**Crystals that contain gallium: calculated volume per atom and effective hole mass**

For 11 crystals that contain gallium we collect here the volume per atom and effective hole mass, obtained from calculations with rev-vdW-DF2 in CP2K 2026.2.

<table>
<tr><th>crystal</th><th>volume per atom (Å³)</th><th>hole mass (mₑ)</th></tr>
<tr><td>Al2GaN3 (I4/mmm)</td><td>8.87</td><td>0.729</td></tr>
<tr><td>Sc2Al2GaN5 (C2/m)</td><td>9.94</td><td>0.477</td></tr>
<tr><td>Sc6Al3GaIn2N12 (P-1)</td><td>10.83</td><td>0.690</td></tr>
<tr><td>ScGaO3 (R3m)</td><td>11.83</td><td>0.620</td></tr>
<tr><td>Al2Ga3InN6 (P31m)</td><td>11.98</td><td>0.468</td></tr>
<tr><td>YAl2Ga3N6 (Cm)</td><td>12.33</td><td>1.161</td></tr>
<tr><td>LiGaSeS (I2_12_12_1)</td><td>21.93</td><td>0.516</td></tr>
<tr><td>Ga2InP3 (I-4m2)</td><td>22.58</td><td>0.150</td></tr>
<tr><td>Ga2PCl (P-6m2)</td><td>29.20</td><td>1.117</td></tr>
<tr><td>Cs2AlGaS4 (C2)</td><td>30.83</td><td>2.066</td></tr>
<tr><td>Al3GaInSb5 (Cm)</td><td>31.30</td><td>0.085</td></tr>
</table>

The volume per atom does not follow the effective hole mass in any recognisable way across this set. The volume per atom is largest for Al3GaInSb5 (31.30 Å³) and smallest for Al2GaN3 (8.87 Å³). A useful split is between the 5 crystals that contain nitrogen and the others. The mean volume per atom is 10.79 Å³ for the former and 24.61 Å³ for the latter.